Calculated density and volume per atom for crystals that contain silver

I ran PBE calculations in VASP 6.6.1 for 9 crystals that contain silver. The table gives their density and volume per atom. The mean atomic mass is simply taken from the composition.

```
crystal    structure  density (g/cm³)  mean atomic mass (u)  volume per atom (Å³)
Ag3B      Cu3Au type              9.0                  83.6                  15.4
Ag3F           Fm-3m              8.6                  85.7                  16.5
Rb3Ag          P-6m2              2.2                  91.1                  70.3
Nb3Ag          Fm-3m              8.8                  96.6                  18.1
Rb2Ag3         P-62m              3.3                  98.9                  50.4
AgPd2       fluorite              9.2                 106.9                  19.4
Ag3Sb2        P6/mmm              7.3                 113.4                  25.9
Ag2Au          Pn-3m              6.3                 137.6                  36.1
Ta2Ag    cubic Laves             13.5                 156.6                  19.2
```

The volume per atom ranges from 15.4 Å³ for Ag3B to 70.3 Å³ for Rb3Ag. Density and volume per atom mostly move in opposite directions. Where the density is higher, the volume per atom is usually smaller. AgPd2 is one case that doesn't fit. Its density of 9.2 g/cm³ is higher than the 8.6 g/cm³ of Ag3F. Its volume per atom of 19.4 Å³ is larger than the 16.5 Å³ of Ag3F. Why is AgPd2 denser than Ag3F, although its atoms have more room? The mean atomic mass explains it fully. For AgPd2 it is 106.9 u, and for Ag3F it is 85.7 u. Density is mean atomic mass over volume per atom, so the larger mass more than makes up for the larger volume.